Crystals of two elements: calculated bulk modulus and shear modulus

The table below lists the bulk modulus and shear modulus of 10 crystals of two elements, all calculated with non-SCC DFTB in DFTB+ 25.1.

| crystal | bulk modulus (GPa) | shear modulus (GPa) |
|---|---|---|
| SiO2 (P3_221) | 24 | 35 |
| SiO2 (P3_121) | 25 | 35 |
| Si3N4 (P6_3/m) | 315 | 106 |
| Si3N4 (I-43d) | 346 | 148 |
| SiC (zinc blende) | 199 | 186 |
| SiC (P3m1) | 197 | 186 |
| SiC (P6_3mc) | 197 | 186 |
| SiC (R3m) | 197 | 186 |
| SiO2 (I4_1/amd) | 421 | 203 |
| SiO2 (rutile) | 485 | 266 |

In these crystals, a higher shear modulus generally goes along with a higher bulk modulus. The trend does not hold for every pair. For SiC (P3m1) the shear modulus is 186 GPa, higher than the 106 GPa of Si3N4 (P6_3/m), but the bulk modulus of SiC (P3m1) is 197 GPa, which is lower than the 315 GPa found for Si3N4 (P6_3/m). The same kind of departure appears for SiC (P6_3mc) and Si3N4 (I-43d). The shear modulus is higher for SiC (P6_3mc) than for Si3N4 (I-43d) (186 GPa and 148 GPa), and yet the bulk modulus of SiC (P6_3mc) is lower (197 GPa, compared with 346 GPa).